### Volume per atom and Young's modulus for a set of crystals that contain phosphorus

The table below lists the volume per atom and Young's modulus of 15 crystals that contain phosphorus, calculated with PET-OMAD-S in UPET 0.3.1.

```
crystal              volume per atom (Å³)  Young's modulus (GPa)
TaW3Mo2B2P2 (Pm)                   12.777                    257
Nb4AsP3 (Cm)                       15.986                    227
GaP (WC type)                      17.101                     60
Ga4InP5 (Imm2)                     21.082                    102
Al3Ga6InSb2P12 (C2)                21.512                     72
Al5Ga3As4P4 (Cm)                   22.012                     87
Al2GaIn3P6 (P1)                    22.713                     89
AlGa3In8P12 (P1)                   23.570                     86
Ga3In3As2P4 (Cm)                   23.620                     85
In2SbP (R-3m)                      23.822                     61
Na6AsPSe8 (P-4)                    23.995                     24
Mg3Sb2P4 (P-43m)                   25.032                     21
AlIn4As4P (Cm)                     26.433                     70
In4SbAs2P (I-42m)                  28.919                     65
Sr3SbP (Pmm2)                      39.731                     33
```

The highest Young's modulus in the table is found for TaW3Mo2B2P2 (257 GPa), and the lowest Young's modulus for Mg3Sb2P4 (21 GPa). Where a crystal has a larger volume per atom than another, its Young's modulus is in most cases lower. A counterexample is given by AlGa3In8P12 and GaP. Although AlGa3In8P12 has the larger volume per atom (23.570 Å³ against 17.101 Å³), a higher Young's modulus is obtained for it (86 GPa against 60 GPa).